The following table gives calculated values for 10 point defects in crystals that contain aluminium: the distance to the site's neighbours and change in volume per atom, obtained with PET-OMat-S+D3(BJ) in UPET 0.3.1.

```
crystal,crystal structure,defect,mean distance to neighbours (Å),change in volume (%)
AlBN2,P3m1,25% Si,1.827,5.52
AlGa3O6,R3,8.33% N,2.023,1.17
ScAl2GaN4,Pm,"Hf-doped, +3% biaxial strain in the (010) plane, cell of 32 atoms",2.053,0.11
Al2GaBP4,Pm,"As-doped, cell of 32 atoms",2.085,0.84
AlGaAsP,Fmm2,12.5% Ni,2.299,-1.10
InAlN2,P3m1,"5.56% Si, +1.6% biaxial strain in the (0001) plane",2.363,1.74
Al2SbAs,P3m1,4.17% Zn,2.498,-0.16
GaAlAs2,P-4m2,"Cd-doped, cell of 32 atoms",2.592,1.32
Al3GaSb3As,R3m,8.33% Sn,2.612,0.26
Na3AlP2,Ibam,12.5% Te,2.817,5.31
```

Of the crystals in the table, AlBN2 with 25% Si has the largest change in volume per atom (5.52 %) and AlGaAsP with 12.5% Ni has the smallest change in volume per atom (−1.10 %). Sorting the crystals by change in volume per atom leaves the distance to the site's neighbours without any clear order, so the two appear unrelated in this set. A mean change in volume per atom of 0.43 % is found for the 6 crystals that contain gallium, against 3.10 % for the remaining ones.